# Sulfur interstitials compared by maximum gap near the Fermi level and defect formation energy

For 14 sulfur interstitials, the maximum gap near the Fermi level and defect formation energy shown below come from calculations with r2SCAN, run in VASP 6.6.1.

```
crystal      crystal structure                            defect  max. gap near the Fermi level (eV)  defect formation energy (eV)
Cd5Te4S                    R3m  S interstitial, cell of 31 atoms                                 1.1                         0.531
Ga3In2P3S3                Pmm2  S interstitial, cell of 34 atoms                                 1.7                         0.802
Cd5Te2SeS2                 R3m  S interstitial, cell of 31 atoms                                 0.6                         0.939
Zn4Te2SeS                P-42m  S interstitial, cell of 33 atoms                                 1.8                         0.967
Cd2SeS                      Cm  S interstitial, cell of 37 atoms                                 1.1                         1.211
MgZnCd2TeS3                 Pm  S interstitial, cell of 33 atoms                                 1.3                         1.353
Zn3TeSeS                  P3m1  S interstitial, cell of 37 atoms                                 0.8                         1.380
RbLuS2                    R-3m  S interstitial, cell of 29 atoms                                 2.7                         1.597
NaYS2                     R-3m  S interstitial, cell of 29 atoms                                 2.5                         1.685
SiS2                     I-42d  S interstitial, cell of 25 atoms                                 2.6                         1.715
ZnGa2S4                    I-4  S interstitial, cell of 36 atoms                                 2.3                         2.113
NaLi3S2                  Fd-3m  S interstitial, cell of 25 atoms                                 2.4                         2.803
CdS                   wurtzite  S interstitial, cell of 37 atoms                                 1.1                         3.131
MnS                      I-4m2  S interstitial, cell of 33 atoms                                 0.7                         4.583
```

Looking at maximum gap near the Fermi level alone, the S interstitial in RbLuS2 leads with 2.7 eV, and the S interstitial in Cd5Te2SeS2 trails with 0.6 eV. Whatever connection there may be between defect formation energy and maximum gap near the Fermi level, it does not show up in these numbers. Among the 5 crystals that contain cadmium, the mean maximum gap near the Fermi level is 1.0 eV. For all the others it is 1.9 eV.

Only neutral defects are considered, and the energies count atoms as exchanged with the pure elements.